## Results for sheets that contain indium: electron affinity, effective electron mass, minimum direct gap and ionisation energy

In this round I calculated electron affinity, effective electron mass, minimum direct gap and ionisation energy for 7 sheets that contain indium using GPAW with PBE, and I list the values here.

| crystal | electron affinity (eV) | electron mass (mₑ) | minimum direct gap (eV) | ionisation energy (eV) |
|---|---|---|---|---|
| In3Se2S | 4.57 | 0.2 | 1.56 | 6.043 |
| InSbSe3 | 5.14 | 0.1 | 1.24 | 5.332 |
| InCl | 2.46 | 0.4 | 2.79 | 5.228 |
| InBr | 2.65 | 0.3 | 2.42 | 5.044 |
| AlInCdSe4 | 4.56 | 0.1 | 0.43 | 4.969 |
| In2Te3 | 4.20 | 0.2 | 0.75 | 4.889 |
| InI | 2.75 | 0.2 | 2.14 | 4.882 |

Broadly, a crystal with a larger electron affinity has a smaller effective electron mass in these results. The trend fails for In3Se2S and AlInCdSe4. In3Se2S leads in electron affinity, 4.57 eV to 4.56 eV, and yet its effective electron mass of 0.2 mₑ is larger than the 0.1 mₑ of AlInCdSe4. Of the crystals in the table, InSbSe3 has the largest electron affinity (5.14 eV) and InCl the smallest electron affinity (2.46 eV).